Density, band gap and effective electron mass across crystals of space group Amm2

Calculations with LDA in CP2K supplied the density, band gap and effective electron mass shown for the 10 crystals of space group Amm2 in this table.

<table>
<tr><th>crystal</th><th>density (g/cm³)</th><th>band gap (eV)</th><th>electron mass (mₑ)</th></tr>
<tr><td>ZrSn2Pb3O9</td><td>8.9</td><td>2.45</td><td>0.5</td></tr>
<tr><td>La2I3Br3</td><td>5.7</td><td>1.65</td><td>0.9</td></tr>
<tr><td>Sc2AlGaAs4</td><td>4.1</td><td>0.40</td><td>0.4</td></tr>
<tr><td>Ga2In2AsP3</td><td>4.9</td><td>0.51</td><td>0.1</td></tr>
<tr><td>Al2GaB3N6</td><td>3.0</td><td>1.83</td><td>0.7</td></tr>
<tr><td>AlGaIn2AsP3</td><td>4.5</td><td>0.68</td><td>0.1</td></tr>
<tr><td>SnPbO3</td><td>9.3</td><td>1.11</td><td>0.3</td></tr>
<tr><td>GaB5P3N3</td><td>2.8</td><td>0.40</td><td>0.1</td></tr>
<tr><td>AlGa2InP4</td><td>4.0</td><td>1.00</td><td>0.2</td></tr>
<tr><td>In4SiSnO10</td><td>6.1</td><td>1.25</td><td>0.2</td></tr>
</table>

There is a broad tendency for the band gap to follow the effective electron mass, so that a larger effective electron mass mostly comes with a larger band gap. Compare Sc2AlGaAs4 with AlGaIn2AsP3. The former has the larger effective electron mass, 0.4 mₑ against 0.1 mₑ, but its band gap is smaller, 0.40 eV against 0.68 eV. A similar exception holds for La2I3Br3 compared with ZrSn2Pb3O9: with 0.9 mₑ against 0.5 mₑ, La2I3Br3 has the larger effective electron mass, but its band gap is smaller, at 1.65 eV as opposed to 2.45 eV for ZrSn2Pb3O9.